For 19 crystals that contain lead I calculated the formation energy and density with PBEsol, running the calculations in VASP. The results are in the table that follows.

```
crystal	structure	formation energy (eV/atom)	density (g/cm³)
CrSiPb	C2	0.323	8.5
MgPb	C2/m	-0.077	7.6
Mg4PbBi2P2	P4/mmm	-0.158	5.3
NiPb2TeSe2	P3m1	-0.281	8.7
CrSnPb2S6	Amm2	-0.350	5.1
Sn5Pb3Te4Se2S2	P1	-0.388	7.0
Cd2Sn2Pb2TeSe5	Cm	-0.438	7.3
Sn2Pb4TeSe2S3	Cm	-0.469	7.3
ZnPb3Se4	R-3m	-0.472	8.1
Li2GePbSe4	I-4	-0.620	4.7
Zn4PbS5	R3m	-0.673	4.9
MgPbSeS	P4/mmm	-0.820	6.0
Mg2Pb3SeS4	R3m	-0.848	6.4
ScPbSe2I	I-4m2	-0.928	5.3
PbSbClO2	Cmcm	-1.384	7.2
SrFePbBiO6	F-43m	-1.519	8.1
LiPbBO4	I-4	-1.753	5.9
TaNbAl2Pb4O12	I4/mmm	-2.277	9.2
MgZr2PbO6	Pmm2	-2.696	6.0
```

Of all the crystals here, CrSiPb has the highest formation energy (0.323 eV/atom), while MgZr2PbO6 has the lowest (−2.696 eV/atom). There is no clear tendency linking the densities and the formation energies of these crystals. Of the crystals in the table, 5 contain oxygen. Their mean formation energy is −1.926 eV/atom, while the others average −0.443 eV/atom.